Calculated with PBEsol in VASP, the volume per atom and density of 12 crystals of three elements are set out below. The mean atomic mass requires no calculation, being determined by the formula.

```
crystal   structure  mean atomic mass (u)  volume per atom (Å³)  density (g/cm³)
Ni2PdPt2       Imm2                   123                13.280           15.354
SrAg2As2     P4/nmm                    91                21.510            6.997
CsCuBr3    P6_3/mmc                    87                28.738            5.040
Cd3HgS4       Pm-3m                    83                19.919            6.941
InGeB      P6_3/mmc                    66                17.991            6.100
VW2Si6         C2/m                    65                13.101            8.268
KSnS2          R-3m                    55                24.909            3.699
Zn4SeS3        Amm2                    55                20.000            4.532
Lu2Si2O7     P2_1/m                    47                12.287            6.365
FeNiSi4        R-3m                    38                12.734            4.931
BeGeP2        I-42d                    36                17.257            3.454
Ti3NbO8        Immm                    30                10.705            4.712
```

At 15.354 g/cm³, the density of Ni2PdPt2 is the highest in the table. The density of BeGeP2, at 3.454 g/cm³, is the lowest. Where the mean atomic mass is higher, the density is generally higher too.

CsCuBr3 is an exception: its mean atomic mass is higher than that of VW2Si6 (87 u against 65 u), yet its density is lower (5.040 g/cm³ against 8.268 g/cm³). CsCuBr3 is less dense than VW2Si6 even though its atoms weigh more on average. Each atom occupies more space (28.738 Å³ compared with 13.101 Å³), and as density is the mean atomic mass over the volume per atom, this is what decides it.